# Data for films that contain oxygen: calculated band gap and electron affinity

Listed here are 8 films that contain oxygen with their band gap and electron affinity. These are calculated values, obtained with PBEsol in GPAW 26.7.0, not measurements. Before these calculations, the structures had been relaxed with another method, PBE.

<table>
<tr><th>crystal</th><th>crystal structure</th><th>film</th><th>band gap (eV)</th><th>electron affinity (eV)</th></tr>
<tr><td>GeO2(010)</td><td>Pbcn</td><td>10.8 Å</td><td>1.2</td><td>6.5</td></tr>
<tr><td>SiGeO4(100)</td><td>P-42_1m</td><td>8.7 Å</td><td>2.8</td><td>5.6</td></tr>
<tr><td>Ga2O3(100)</td><td>C2/m</td><td>18.2 Å</td><td>1.9</td><td>5.2</td></tr>
<tr><td>SiO2(0001)</td><td>P3_121</td><td>7.4 Å</td><td>3.5</td><td>4.9</td></tr>
<tr><td>ZrO2(100)</td><td>–</td><td>7 Å, O at the surface</td><td>3.4</td><td>4.0</td></tr>
<tr><td>Cu2O(111)</td><td>Pn-3m</td><td>10.0 Å</td><td>0.5</td><td>4.0</td></tr>
<tr><td>ZrHfTi2O8(100)</td><td>I-4m2</td><td>3.4 Å</td><td>3.1</td><td>3.9</td></tr>
<tr><td>HfO2(010)</td><td>P2_1/c</td><td>10.4 Å</td><td>2.0</td><td>1.8</td></tr>
</table>

The largest electron affinity in the table belongs to GeO2(010) (6.5 eV). The smallest electron affinity belongs to HfO2(010) (1.8 eV). The band gap does not follow the electron affinity in any clear way across the crystals listed.